## Density, mean nearest-neighbour distance and bulk modulus of crystals that contain scandium

Calculated values of the density, mean nearest-neighbour distance and bulk modulus are reported for 7 crystals that contain scandium. All calculations were performed with UPET 0.3.1 at the PET-OMat-S level.

| crystal | structure | density (g/cm³) | mean nearest-neighbour distance (Å) | bulk modulus (GPa) |
|---|---|---|---|---|
| ScAl2GaInN5 | Cm | 4.657 | 1.960 | 153.87 |
| Ba4Y2ScAlSe10 | Cm | 4.805 | 2.775 | 29.35 |
| Sc2Ga3InN6 | R3 | 5.121 | 2.010 | 140.15 |
| Sc4GaInN6 | Pmmn | 5.379 | 2.211 | 184.22 |
| Sc3BBi | Pm-3m | 5.705 | 2.540 | 77.53 |
| ScCd | CsCl type | 5.864 | 3.070 | 65.46 |
| ScZrHf2N | Cmcm | 8.983 | 2.390 | 108.67 |

As a general tendency, crystals whose bulk modulus is higher have a smaller mean nearest-neighbour distance. One counterexample is found in Sc4GaInN6, whose bulk modulus is higher than that of ScAl2GaInN5 (184.22 GPa against 153.87 GPa) while its mean nearest-neighbour distance is larger (2.211 Å against 1.960 Å).

The 4 crystals that contain nitrogen show a mean bulk modulus of 146.73 GPa, compared with 57.45 GPa for the remaining ones. The upper end of the bulk modulus range is occupied by Sc4GaInN6 (184.22 GPa) and the lower end by Ba4Y2ScAlSe10 (29.35 GPa).